## Fermi velocity and mean nearest-neighbour distance of crystals with the bcc structure

Listed are 8 crystals with the bcc structure with their Fermi velocity and mean nearest-neighbour distance, all computed at the WC level in Quantum ESPRESSO.

| crystal | mean Fermi velocity (×10⁵ m/s) | mean nearest-neighbour distance (Å) |
|---|---|---|
| Ni | 2.6 | 2.3885 |
| Co | 3.2 | 2.4002 |
| Fe | 4.1 | 2.4201 |
| V | 4.1 | 2.5641 |
| Na | 10.7 | 3.6345 |
| K | 8.5 | 4.4842 |
| Rb | 7.4 | 4.8565 |
| Cs | 5.4 | 5.2398 |

A larger mean nearest-neighbour distance tends to go with a higher Fermi velocity. Cs and Na run against the tendency. Cs has the larger mean nearest-neighbour distance, 5.2398 Å against 3.6345 Å, yet the lower Fermi velocity, 5.4 ×10⁵ m/s against 10.7 ×10⁵ m/s. Of these crystals, Cs has the largest mean nearest-neighbour distance, at 5.2398 Å, and Ni the smallest mean nearest-neighbour distance, at 2.3885 Å.